Calculated transverse speed of sound and shear modulus of crystals of two elements

This table contains 17 crystals of two elements together with their transverse speed of sound and shear modulus, each calculated with CHGNet 0.3.0 as implemented in the chgnet package.

<table>
<tr><th>crystal</th><th>transverse speed of sound (km/s)</th><th>shear modulus (GPa)</th></tr>
<tr><td>Si3N4 (I-43d)</td><td>6.008</td><td>123.2</td></tr>
<tr><td>NbB2 (P6/mmm)</td><td>2.739</td><td>50.5</td></tr>
<tr><td>WN (wurtzite)</td><td>1.656</td><td>37.9</td></tr>
<tr><td>NbGe2 (P6_222)</td><td>2.082</td><td>34.6</td></tr>
<tr><td>MoSi2 (P6_222)</td><td>2.171</td><td>29.2</td></tr>
<tr><td>PtSi2 (Pnnm)</td><td>1.807</td><td>28.1</td></tr>
<tr><td>WSi2 (P6_422)</td><td>1.540</td><td>23.1</td></tr>
<tr><td>Pt3Pb (Cu3Au type)</td><td>1.063</td><td>21.1</td></tr>
<tr><td>HfRu (CsCl type)</td><td>1.222</td><td>20.3</td></tr>
<tr><td>Si2Ge (P3m1)</td><td>1.810</td><td>10.9</td></tr>
<tr><td>YZn (CsCl type)</td><td>1.356</td><td>10.2</td></tr>
<tr><td>Mg3Al (Cu3Au type)</td><td>2.245</td><td>10.0</td></tr>
<tr><td>Ag3Hg (Cu3Au type)</td><td>0.933</td><td>9.9</td></tr>
<tr><td>ZrZn (CsCl type)</td><td>1.138</td><td>9.1</td></tr>
<tr><td>Rb2S (antifluorite)</td><td>1.259</td><td>4.5</td></tr>
<tr><td>Mg2Sn (antifluorite)</td><td>1.084</td><td>4.1</td></tr>
<tr><td>HgSe (zinc blende)</td><td>0.533</td><td>2.1</td></tr>
</table>

With 123.2 GPa, the shear modulus of Si3N4 is the highest in the set. With 2.1 GPa, that of HgSe is the lowest. Crystals with a higher transverse speed of sound tend to have a higher shear modulus, although not without exception. Although the transverse speed of sound of Mg3Al (2.245 km/s) is higher than that of WN (1.656 km/s), the shear modulus of Mg3Al (10.0 GPa) is lower than that of WN (37.9 GPa). Rb2S and Pt3Pb also depart from the trend. Rb2S has the higher transverse speed of sound (1.259 km/s against 1.063 km/s) but the lower shear modulus (4.5 GPa against 21.1 GPa). Averaged over the 5 crystals that contain silicon, the shear modulus is 42.9 GPa, while the other crystals give a mean of 17.9 GPa.